The table below lists the ionisation energy, band gap and electron affinity of 8 films that contain cadmium. I calculated all values with PBE0@PBE in GPAW. For the structures themselves I relied on a prior relaxation with r2SCAN.

```
crystal         crystal structure    film  ionisation energy (eV)  band gap (eV)  electron affinity (eV)
CaCd2C3N6(010)               C2/m  16.0 Å                     6.4            4.4                    1.99
BaCd2P2(10-11)              P-3m1  10.3 Å                     4.4            2.2                    2.14
ZnCdTe2(11-20)               P3m1   4.4 Å                     6.5            3.9                    2.60
CdTe(11-20)              wurtzite  11.5 Å                     6.2            2.8                    3.37
CaCd2P2(11-20)              P-3m1   6.5 Å                     5.2            1.7                    3.43
Cd2HgS3(11-20)               P3m1   4.1 Å                     6.8            3.4                    3.46
CdSe(110)             zinc blende  10.8 Å                     6.6            2.7                    3.93
Cd2Sn3O8(110)                C2/m  10.9 Å                     8.5            3.3                    5.11
```

The electron affinity ranges from 1.99 eV for CaCd2C3N6(010) up to 5.11 eV for Cd2Sn3O8(110). On the whole, electron affinity rises with ionisation energy in this table, though not in every case. Among the exceptions I count CaCd2C3N6(010) and CaCd2P2(11-20). Here the crystal with the higher ionisation energy, CaCd2C3N6(010) (6.4 eV against 5.2 eV), has the smaller electron affinity (1.99 eV against 3.43 eV). ZnCdTe2(11-20) and CdSe(110) have nearly the same ionisation energy (6.5 eV and 6.6 eV) but clearly different electron affinities (2.60 eV and 3.93 eV).